The table below covers 11 point defects in crystals that contain lead. Its columns give the distance to the site's neighbours, density of states near the Fermi level and change in volume per atom. None of these values was measured. They come from PBE calculations in VASP 6.6.1.

```
crystal    crystal structure                                                               defect  mean distance to neighbours (Å)  DOS within 0.4 eV of the Fermi level (states/eV per atom)  change in volume (%)
Ag5Pb2O6               P-31m                                                               25% Al                            1.993                                                      0.083                 −6.77
CaTa2PbO6              I-42m                                                              16.7% N                            1.995                                                      0.237                 −0.69
Si5Pb                   P3m1                                           Ga-doped, cell of 24 atoms                            2.396                                                      0.110                 −2.84
SiPb                wurtzite                                           Sb-doped, cell of 36 atoms                            2.676                                                      0.186                 −0.17
SiGe2Pb                 Pmm2                                           Sb-doped, cell of 32 atoms                            2.678                                                      0.161                  0.16
SiSn2Pb                 Pmm2                                                             12.5% In                            2.859                                                      0.249                 −0.36
Mg2Pb           antifluorite                                           Cu-doped, cell of 24 atoms                            2.907                                                      0.183                 −1.76
Au2PbP2                 Cmcm                                                               25% Al                            3.153                                                      0.336                 −1.40
InPbTe2                 R-3m                                                             7.14% Cl                            3.239                                                      0.426                  1.06
Au4PbBi                I-4m2  In-doped, −0.8% biaxial strain in the (001) plane, cell of 24 atoms                            3.366                                                      0.324                 −0.67
La6SnPb               P4/mmm                                                             16.7% Ca                            3.585                                                      1.224                  0.09
```

Crystals with a larger distance to the site's neighbours tend to have a higher density of states near the Fermi level as well. The tendency does not always hold. For Sb-doped SiGe2Pb the distance to the site's neighbours is 2.678 Å, for CaTa2PbO6 with 16.7% N it is 1.995 Å. The density of states near the Fermi level of Sb-doped SiGe2Pb is 0.161 states/eV per atom, which is lower than the 0.237 states/eV per atom of CaTa2PbO6 with 16.7% N. The density of states near the Fermi level spans a range from 0.083 states/eV per atom for Ag5Pb2O6 with 25% Al to 1.224 states/eV per atom for La6SnPb with 16.7% Ca.